Calculated maximum atomic spin moment and work function of films with (110) faces

This table contains 14 films with (110) faces and their maximum atomic spin moment and work function, each calculated with LDA in VASP.

```json
[
  {"crystal": "Fe(110)", "crystal structure": "bcc", "film": "13.6 Å", "max. spin moment of an atom (μB)": 2.17, "work function (eV)": 5.24},
  {"crystal": "In2CoNi(110)", "crystal structure": "P4/mmm", "film": "8.6 Å", "max. spin moment of an atom (μB)": 0.37, "work function (eV)": 4.84},
  {"crystal": "MnAl2Ni(110)", "crystal structure": "P4/mmm", "film": "3.9 Å", "max. spin moment of an atom (μB)": 2.17, "work function (eV)": 4.71},
  {"crystal": "CeTe(110)", "crystal structure": "–", "film": "8 Å, Ce at the surface", "max. spin moment of an atom (μB)": 1.11, "work function (eV)": 3.10},
  {"crystal": "Fe2CoNi(110)", "crystal structure": "P4/mmm", "film": "3.4 Å", "max. spin moment of an atom (μB)": 2.63, "work function (eV)": 5.12},
  {"crystal": "SmBi(110)", "crystal structure": "rock salt", "film": "6.7 Å", "max. spin moment of an atom (μB)": 5.49, "work function (eV)": 3.79},
  {"crystal": "MnCrGa2(110)", "crystal structure": "Heusler", "film": "8.2 Å", "max. spin moment of an atom (μB)": 2.52, "work function (eV)": 4.98},
  {"crystal": "CoCuAg(110)", "crystal structure": "I4mm", "film": "3.7 Å", "max. spin moment of an atom (μB)": 1.73, "work function (eV)": 5.07},
  {"crystal": "Cr3Te(110)", "crystal structure": "Fm-3m", "film": "8.3 Å", "max. spin moment of an atom (μB)": 1.04, "work function (eV)": 4.32},
  {"crystal": "CeBi2Te3(110)", "crystal structure": "–", "film": "8 Å, Bi at the surface", "max. spin moment of an atom (μB)": 0.52, "work function (eV)": 4.42},
  {"crystal": "Fe2Hg3Pd5(110)", "crystal structure": "–", "film": "11 Å, Fe at the surface", "max. spin moment of an atom (μB)": 3.16, "work function (eV)": 4.88},
  {"crystal": "La2CeTe3(110)", "crystal structure": "–", "film": "8 Å, La at the surface", "max. spin moment of an atom (μB)": 0.97, "work function (eV)": 2.91},
  {"crystal": "MnNi2Sb(110)", "crystal structure": "Heusler", "film": "8.3 Å", "max. spin moment of an atom (μB)": 3.63, "work function (eV)": 4.69},
  {"crystal": "Co2Ni2Pd(110)", "crystal structure": "I4mm", "film": "3.5 Å", "max. spin moment of an atom (μB)": 1.85, "work function (eV)": 5.27}
]
```

SmBi(110) shows the largest maximum atomic spin moment, 5.49 μB, while In2CoNi(110) shows the smallest maximum atomic spin moment, 0.37 μB. No consistent relation between the work function and the maximum atomic spin moment is apparent here. For the 4 crystals that contain tellurium, the mean maximum atomic spin moment is 0.91 μB. For the remaining crystals it is 2.57 μB.